This entry holds the minimum optical phonon frequency, lattice parameter a, density and transverse speed of sound of 9 crystals with the half-Heusler structure that contain silicon, as calculated with PBEsol in the unnamed plane-wave code.

```
crystal,min. optical phonon at Γ (cm⁻¹),a (Å),density (g/cm³),transverse speed of sound (km/s)
PtIrSi,188,5.62,15.5,2.511
PtRhSi,213,5.60,12.3,2.624
CoPtSi,233,5.45,11.6,2.616
RuWSi,213,5.77,10.8,2.813
TaNiSi,239,5.61,10.1,2.807
HfNiSi,246,5.73,9.4,3.161
NbNiSi,261,5.61,6.7,3.389
VNiSi,281,5.42,5.7,3.743
TiNiSi,304,5.52,5.3,4.354
```

Of all entries, TiNiSi shows the highest transverse speed of sound (4.354 km/s) and PtIrSi the lowest (2.511 km/s). Crystals with a higher transverse speed of sound tend to have a lower density, though not in every case. For PtRhSi and CoPtSi the order is different: PtRhSi has the higher transverse speed of sound (2.624 km/s versus 2.616 km/s), while its density (12.3 g/cm³) is higher than that of CoPtSi (11.6 g/cm³). Taking the 5 crystals that contain nickel separately, their mean transverse speed of sound comes to 3.491 km/s, while the others average 2.641 km/s.